# Band gap and formation energy of crystals of space group P1

Here we report the band gap and formation energy for 10 crystals of space group P1, all calculated with PBEsol using VASP 6.6.1.

| crystal | band gap (eV) | formation energy (eV/atom) |
|---|---|---|
| Al3Ga2InN6 | 2.314 | −0.94 |
| YAl6GaIn4N12 | 1.593 | −0.88 |
| Mg4SiGe2SnN8 | 2.564 | −0.80 |
| AlAgSiTeSe3 | 1.746 | −0.42 |
| Al2GaInP4 | 1.197 | −0.42 |
| AlGaInP3 | 1.347 | −0.37 |
| Pd4TeSeS6 | 0.000 | −0.30 |
| Hg4TeSeS2 | 0.000 | −0.16 |
| TaNbSb2 | 0.000 | −0.11 |
| Ge6Te5S | 0.430 | −0.11 |

Averaged over the 3 crystals that contain nitrogen, the formation energy comes to −0.87 eV/atom. The other crystals give a mean of −0.27 eV/atom. In most cases, a crystal whose formation energy is higher has a smaller band gap. The tendency does not hold for Ge6Te5S and Pd4TeSeS6. Although Ge6Te5S has a higher formation energy (−0.11 eV/atom, against −0.30 eV/atom for Pd4TeSeS6), its band gap of 0.430 eV is larger than the 0.000 eV of Pd4TeSeS6.

Some of these crystals exist only on paper, and the calculations do not show whether all of them can be made.